Calculated minimum direct gaps of crystals that contain gallium

For 12 crystals that contain gallium, the table gives the minimum direct gaps. These are calculated values, obtained with HSE06 in the unnamed plane-wave code. All calculations start from structures relaxed with PBE. Unlike the other columns, the mean atomic mass is taken from the formula rather than calculated.

\begin{tabular}{lrr}
\hline
crystal & mean atomic mass (u) & minimum direct gap (eV) \\
\hline
Ga3AlN4 (C2/m) & 37 & 2.66 \\
Sc2GaInO6 (Cm) & 37 & 4.73 \\
YGa2N3 (Cmcm) & 45 & 1.73 \\
Al2Ga3AsP4 (R3m) & 46 & 2.22 \\
Ba2GaPO6 (Pmm2) & 47 & 3.03 \\
YGaIn2O6 (R3) & 48 & 3.67 \\
GaInN2 (P4/nmm) & 53 & 1.83 \\
Ga3As2P (P3m1) & 65 & 1.39 \\
GaIn4P5 (R3m) & 68 & 1.14 \\
Al2GaSb2As (P3m1) & 74 & 0.72 \\
GaInAs2 (R3m) & 84 & 0.21 \\
Al2GaTlSb4 (P-4m2) & 102 & 0.41 \\
\hline
\end{tabular}

Of all the crystals listed, Sc2GaInO6 has the largest minimum direct gap (4.73 eV) and GaInAs2 the smallest (0.21 eV). Crystals with a larger minimum direct gap mostly have a lower mean atomic mass, though the trend is not strict. Compare YGaIn2O6 and YGa2N3. The minimum direct gap is larger for YGaIn2O6 (3.67 eV against 1.73 eV), but the mean atomic mass of YGaIn2O6 is higher (48 u against 45 u), contrary to the trend. Crystals that contain oxygen, 3 in this table, average 3.81 eV in minimum direct gap, while the others average 1.37 eV. Not every crystal here is known to be makeable. Calculations like these cannot show that, and some of the crystals exist only on paper.